In this example we consider 15 sheets that contain sulfur. For each of them the density of states near the Fermi level, mean nearest-neighbour distance and layer spacing were calculated at the rev-vdW-DF2 level using Quantum ESPRESSO, and the results are collected in the following table.

| crystal | form | DOS within 0.2 eV of the Fermi level (states/eV per atom) | mean nearest-neighbour distance (Å) | layer spacing (Å) |
|---|---|---|---|---|
| GeTe3S | 2 layers | 0.29 | 2.72 | 11.376 |
| YVS6 | 2 layers | 0.31 | 2.29 | 9.211 |
| SnTeS | turned 180°, Te over S | 0.45 | 2.75 | 7.081 |
| TaWTe2S2 | 2 layers | 0.69 | 2.54 | 6.452 |
| PdPtTeS | 3 layers | 0.58 | 2.49 | 6.336 |
| ReWS4 | 2 layers | 0.46 | 2.40 | 6.182 |
| ReMoS4 | 2 layers | 0.48 | 2.39 | 6.167 |
| NiPtS2 | 2 layers | 0.59 | 2.25 | 6.138 |
| NbMoS4 | 2 layers | 0.56 | 2.43 | 6.016 |
| TaS2 | 5 layers | 0.51 | 2.47 | 5.914 |
| Nb2PdS6 | 2 layers | 0.17 | 2.41 | 5.866 |
| VS2 | 4 layers | 0.72 | 2.34 | 5.765 |
| TaSnS4 | 2 layers | 0.42 | 2.48 | 5.748 |
| CoSO | 2 layers | 1.16 | 2.02 | 4.635 |
| NiSO | turned 180°, O over O | 0.41 | 2.05 | 4.502 |

Among these crystals, the density of states near the Fermi level is highest for CoSO and lowest for Nb2PdS6, with values of 1.16 states/eV per atom and 0.17 states/eV per atom respectively. In this table, layer spacing and density of states near the Fermi level show no clear relation to each other. For Nb2PdS6 the layer spacing is 5.866 Å and for VS2 it is 5.765 Å, almost the same value. The density of states near the Fermi level, on the other hand, is 0.17 states/eV per atom for Nb2PdS6 and 0.72 states/eV per atom for VS2.